This table records the effective electron mass, mean nearest-neighbour distance and density calculated for 8 crystals of four elements. Quantum ESPRESSO was used with PBEsol throughout. The column of mean atomic mass was derived from the formulas alone.

\begin{tabular}{lrrrrr}
\hline
crystal & structure & electron mass (mₑ) & mean nearest-neighbour distance (Å) & mean atomic mass (u) & density (g/cm³) \\
\hline
Mg2CdHgTe4 & Cm & 0.1 & 2.79 & 109 & 5.33 \\
Cs2InAgCl6 & Fm-3m & 0.3 & 2.77 & 70 & 4.17 \\
LaYIn2O6 & P3m1 & 0.3 & 2.26 & 55 & 6.89 \\
Cs2ZnS2O6 & R-3m & 0.5 & 1.88 & 45 & 4.50 \\
ScInCu2O4 & P2/m & 0.7 & 1.90 & 44 & 5.57 \\
ScAl2B3N6 & P31m & 0.8 & 1.65 & 18 & 3.40 \\
TiSiN2O & Cm & 1.7 & 1.72 & 24 & 3.06 \\
TiSiCO6 & P2 & 2.5 & 1.51 & 20 & 2.54 \\
\hline
\end{tabular}

In most cases, a larger effective electron mass went with a lower density. One counterexample was ScInCu2O4, whose effective electron mass of 0.7 mₑ was larger than that of Cs2InAgCl6, at 0.3 mₑ. Its density, 5.57 g/cm³, was nevertheless higher than the 4.17 g/cm³ found for Cs2InAgCl6. The highest density in the table, 6.89 g/cm³, was found for LaYIn2O6. The lowest, 2.54 g/cm³, was found for TiSiCO6.